We calculated band gap and net spin moment per atom for 7 crystals that contain oxygen with LDA+U, using VASP 6.6.1. The table gives the results. All structures had been relaxed with r2SCAN before these calculations.

| crystal | structure | band gap (eV) | net moment per atom (μB) |
|---|---|---|---|
| Sr2NiWO6 | Fm-3m | 2.74 | 0.2 |
| Hf2TiVO8 | Cm | 2.23 | 0.1 |
| Fe2Se3O9 | P6_3/m | 1.60 | 0.7 |
| Na4FeO3 | Cc | 1.11 | 0.5 |
| La2NiO4 | I4/mmm | 0.58 | 0.3 |
| Sr2WMoO6 | Fm-3m | 0.00 | 0.2 |
| TiVPb2O6 | P4/mmm | 0.00 | 0.1 |

The band gap and the net spin moment per atom show no clear relation in this table.